Listed below are the density, density of states near the Fermi level and volume per atom of 9 crystals of space group R-3m, as calculated with PBE in GPAW 26.7.0.

```
crystal	density (g/cm³)	DOS within 0.2 eV of the Fermi level (states/eV per atom)	volume per atom (Å³)
CaLi4CdGe2	3.740	0.2	18.066
NiPdSi4	5.119	0.3	15.002
MgPb	7.195	0.3	26.714
ZnAg	8.819	0.3	16.311
HfNbGe2	9.065	0.6	19.081
Ni4CuAgSn2	9.459	0.6	14.123
TaMoB2	10.691	0.3	11.591
Hf2PN	11.259	0.2	14.821
TaWB2	13.803	0.4	11.621
```

On the whole, density and volume per atom move in opposite directions: where the density is higher, the volume per atom tends to be smaller. Against this tendency, HfNbGe2 has a higher density than NiPdSi4 (9.065 g/cm³ against 5.119 g/cm³) but a larger volume per atom (19.081 Å³ against 15.002 Å³). Heavier atoms make HfNbGe2 denser than NiPdSi4, despite its larger volume per atom. The mean atomic mass is 104 u for HfNbGe2 and 46 u for NiPdSi4. The highest density in the table belongs to TaWB2, at 13.803 g/cm³, and the lowest to CaLi4CdGe2, at 3.740 g/cm³. Volumes from PBE are usually a little larger than measured ones, which makes the densities slightly too low.